Crystals of two elements compared by Fermi velocity and density of states near the Fermi level

The table lists Fermi velocity and density of states near the Fermi level for 13 crystals of two elements, calculated with LDA in FLEUR. Relaxation of the structures had been done earlier, with PBE. The mean atomic mass is not a calculated result but follows from the formula.

```
crystal,mean atomic mass (u),mean Fermi velocity (×10⁵ m/s),DOS within 0.2 eV of the Fermi level (states/eV per atom)
HfMo (Cmmm),137,5.3,1.08
PtGe2 (I4/mmm),113,6.2,0.56
InCd3 (R-3m),113,10.0,0.37
MgHf (WC type),101,3.6,0.73
FeSe (NiAs type),67,1.2,1.57
BaSi2 (CdI2 type),64,5.6,0.35
GaNi3 (Cu3Au type),61,2.1,1.07
TiGe (P6_3/mmc),60,3.0,0.30
FeCo2 (CdI2 type),58,2.7,1.26
FeNi (C2/m),57,2.5,1.04
NbC (zinc blende),52,5.3,0.51
TiAl (R-3m),37,2.8,1.12
TiN (rock salt),31,7.0,0.42
```

Crystals with a higher density of states near the Fermi level tend to have a lower Fermi velocity. Not every pair fits. Although the density of states near the Fermi level of PtGe2 is higher than that of TiGe (0.56 states/eV per atom, 0.30 states/eV per atom), its Fermi velocity, 6.2 ×10⁵ m/s, is higher than the 3.0 ×10⁵ m/s of TiGe.